Below are formation energy and mean nearest-neighbour distance of 16 crystals of space group Immm. We calculated them with SevenNet at the SevenNet-0 level. The mean atomic mass follows directly from each formula.

<table>
<tr><th>crystal</th><th>mean atomic mass (u)</th><th>formation energy (eV/atom)</th><th>mean nearest-neighbour distance (Å)</th></tr>
<tr><td>Cr2MoB12</td><td>22.0</td><td>−0.29</td><td>1.836</td></tr>
<tr><td>Mg4ZnO5</td><td>24.3</td><td>−2.46</td><td>2.124</td></tr>
<tr><td>Sc3CoC4</td><td>30.2</td><td>−0.54</td><td>1.877</td></tr>
<tr><td>Ti4CrN5</td><td>31.3</td><td>−1.50</td><td>2.081</td></tr>
<tr><td>Sc2GaN3</td><td>33.6</td><td>−1.34</td><td>2.181</td></tr>
<tr><td>Fe2MoB4</td><td>35.8</td><td>−0.45</td><td>1.938</td></tr>
<tr><td>YSc2N3</td><td>36.8</td><td>−1.85</td><td>2.273</td></tr>
<tr><td>YZrB4</td><td>37.2</td><td>−0.78</td><td>2.109</td></tr>
<tr><td>Al3In2N5</td><td>38.1</td><td>−0.44</td><td>2.111</td></tr>
<tr><td>TiRu3O8</td><td>39.9</td><td>−1.49</td><td>1.975</td></tr>
<tr><td>YSc2In2N5</td><td>47.8</td><td>−1.04</td><td>2.297</td></tr>
<tr><td>Zr2HfO6</td><td>50.8</td><td>−3.38</td><td>2.207</td></tr>
<tr><td>Zr2Nb3CN4</td><td>52.9</td><td>−1.13</td><td>2.232</td></tr>
<tr><td>TaNb2C3</td><td>67.1</td><td>−0.57</td><td>2.238</td></tr>
<tr><td>ZrHf2Nb2N5</td><td>70.4</td><td>−1.46</td><td>2.209</td></tr>
<tr><td>Sr3LaBi2</td><td>136.6</td><td>−0.76</td><td>3.424</td></tr>
</table>

- The mean nearest-neighbour distance ranges from 1.836 Å for Cr2MoB12 to 3.424 Å for Sr3LaBi2.
- The mean nearest-neighbour distance tends to follow the mean atomic mass. Higher values of one mostly come with higher values of the other.
- An example against the trend: TiRu3O8 has a mean atomic mass of 39.9 u, Sc2GaN3 one of 33.6 u. The mean nearest-neighbour distance of TiRu3O8 is 1.975 Å, which is smaller than 2.181 Å for Sc2GaN3.
- Another exception is Fe2MoB4 compared with Mg4ZnO5. The higher mean atomic mass belongs to Fe2MoB4, with 35.8 u versus 24.3 u for Mg4ZnO5. The mean nearest-neighbour distance of Fe2MoB4 is still smaller, at 1.938 Å versus 2.124 Å for Mg4ZnO5.